# A look at the density and mean nearest-neighbour distance of crystals that contain zinc

What follows is a table of density and mean nearest-neighbour distance for 19 crystals that contain zinc, all of it calculated with MACE-MPA-0 in MACE.

```
crystal                density (g/cm³)  mean nearest-neighbour distance (Å)
Ca3ZnO (Pm-3m)                     2.9                               2.6256
Zn5CdS6 (R3m)                      4.1                               2.3694
Sc2ZnO4 (spinel)                   4.2                               2.0714
Mg3ZnO4 (R3m)                      4.3                               2.1324
Na4ZnCdFe2As4 (I-42m)              4.6                               2.7191
Zn5Te2SeS2 (R3m)                   4.9                               2.4660
Mg3Zn2Se5 (C2/m)                   4.9                               2.7021
MgZn2CdTe4 (Cm)                    4.9                               2.7319
Zn2BeO3 (Imm2)                     5.0                               1.7798
La2Ti3ZnO10 (I-4m2)                5.3                               1.9913
Zn6CdO7 (Imm2)                     5.6                               2.0191
ZnTe (P6_422)                      6.0                               2.7141
Zn2HgSe3 (I2_12_12_1)              6.7                               2.5694
Mn6Zn2BN (P4/mmm)                  7.0                               2.0741
LaZnO2 (P4/mmm)                    7.1                               2.1874
ZnIn2PbO6 (P-6m2)                  7.2                               2.0930
VZn3 (Fmmm)                        7.3                               2.6387
ZnNi (R-3m)                        8.4                               2.5259
Ta3Zn (Pmm2)                      14.6                               2.7965
```

Here the density and the mean nearest-neighbour distance appear to go their own ways.